Calculations with PBEsol, performed in VASP, provide the change in volume per atom and distance to the site's neighbours of 13 point defects in crystals that contain tin, which are shown in the table.

| crystal | crystal structure | defect | change in volume (%) | mean distance to neighbours (Å) |
|---|---|---|---|---|
| Si7SnC8 | P3m1 | 14.3% In | 5.778 | 2.17 |
| GeSnTeSe | R3m | 14.3% I | 3.703 | 3.18 |
| Mg2SiSnN4 | I-4 | In-doped, +3% biaxial strain in the (001) plane, cell of 32 atoms | 3.587 | 2.12 |
| BaHf2SnO6 | Pmm2 | 16.7% F | 0.848 | 2.15 |
| Cd3SnS4 | Cmmm | 12.5% As | 0.050 | 2.73 |
| SnPbTeSe | R3m | 25% Bi | -0.110 | 3.11 |
| GaCo3SnS2 | R-3m | Al-doped, cell of 28 atoms | -0.146 | 2.61 |
| ZnSnSe2 | Pm | Al-doped, cell of 32 atoms | -0.263 | 3.13 |
| SiGe5Sn2 | P3m1 | 5% P | -0.413 | 2.54 |
| Cu3Ag3Sn2 | Pmm2 | 25% In | -0.494 | 2.87 |
| SnPb4S5 | R-3m | 6.25% Ga | -1.511 | 2.86 |
| HfSnO4 | Cmmm | Ga-doped, cell of 24 atoms | -1.635 | 2.02 |
| Si4Ge5Sn | Cm | B-doped, cell of 30 atoms | -2.917 | 2.12 |

In this set, Si7SnC8 with 14.3% In stands at the top in change in volume per atom, with 5.778 %, and B-doped Si4Ge5Sn at the bottom, with -2.917 %. The change in volume per atom does not follow the distance to the site's neighbours in any evident way here. A similar distance to the site's neighbours does not guarantee a similar change in volume per atom. For BaHf2SnO6 with 16.7% F the two values are 2.15 Å and 0.848 %, and for B-doped Si4Ge5Sn they are 2.12 Å and -2.917 %.